For this table I ran Quantum ESPRESSO with PBEsol on 16 crystals of space group R-3m and took their formation energy, transverse speed of sound and Grüneisen parameter from the output. Keep in mind that the mean atomic mass is not a computed result. It is fixed by the composition.

\begin{tabular}{lrrrr}
\hline
crystal & formation energy (eV/atom) & mean atomic mass (u) & transverse speed of sound (km/s) & Grüneisen parameter at 300 K \\
\hline
TiV2B6 & -0.903 & 24 & 7.2 & 1.417 \\
ZrTi2B6 & -1.071 & 28 & 7.0 & 1.305 \\
Ti2NbB6 & -1.032 & 28 & 6.8 & 1.362 \\
Ti2MoB6 & -0.908 & 29 & 6.7 & 1.478 \\
Zr2TiB6 & -1.060 & 33 & 6.6 & 1.319 \\
Al4C3 & -0.104 & 21 & 6.2 & 1.191 \\
Zr2AlB6 & -0.688 & 30 & 6.1 & 1.516 \\
V2MoB6 & -0.643 & 29 & 6.0 & 1.757 \\
Ti2TaB6 & -1.027 & 38 & 6.0 & 1.382 \\
Nb2VB6 & -0.763 & 34 & 5.9 & 1.675 \\
TiMo2B6 & -0.634 & 34 & 5.4 & 1.573 \\
InAlN2 & -0.490 & 42 & 4.5 & 1.959 \\
Ca2BrN & -1.574 & 44 & 3.3 & 1.549 \\
LiYSe2 & -1.722 & 63 & 2.4 & 1.575 \\
RbLaSe2 & -1.782 & 96 & 2.0 & 1.352 \\
RbTlO2 & -1.057 & 80 & 1.9 & 1.662 \\
\hline
\end{tabular}

I get the highest transverse speed of sound for TiV2B6 (7.2 km/s) and the lowest transverse speed of sound for RbTlO2 (1.9 km/s). I see a general trend: a higher transverse speed of sound usually comes with a lower mean atomic mass. I'd point out ZrTi2B6 and Al4C3 as a counterexample. ZrTi2B6 has a transverse speed of sound of 7.0 km/s and Al4C3 one of 6.2 km/s, while their mean atomic masses are 28 u and 21 u, so the mean atomic mass of ZrTi2B6 is higher.